## Table of mean nearest-neighbour distance and density for crystals that contain nickel

Here we list 10 crystals that contain nickel together with their mean nearest-neighbour distance and density. The values are results of EAM calculations that we run in LAMMPS. The formula gives the mean atomic mass, so no calculation enters it.

```
crystal	structure	mean nearest-neighbour distance (Å)	mean atomic mass (u)	density (g/cm³)
AlNi	P6/mmm	2.424	42.8	5.218
Al4CoNi3	Im-3m	2.465	42.9	6.173
AlCoNi6	P4/mmm	2.499	54.8	7.916
FeCoNi2	Heusler	2.448	58.0	8.534
CoNi5	C2/m	2.491	58.7	8.914
TiNiCu6	Pmm2	2.540	61.0	8.085
Ni2Pt	P2/m	2.508	104.2	14.586
Ni4PdPt2	R3m	2.555	104.5	13.545
NiAgAu2	F-43m	2.732	140.1	14.828
NiPt4	I4/m	2.679	167.8	19.738
```

The mean nearest-neighbour distance ranges from 2.424 Å for AlNi to 2.732 Å for NiAgAu2. Most crystals that have a higher mean atomic mass also show a larger mean nearest-neighbour distance. One departure is seen for FeCoNi2, whose mean atomic mass of 58.0 u is higher than the 42.9 u of Al4CoNi3, while its mean nearest-neighbour distance of 2.448 Å is smaller than the 2.465 Å of Al4CoNi3.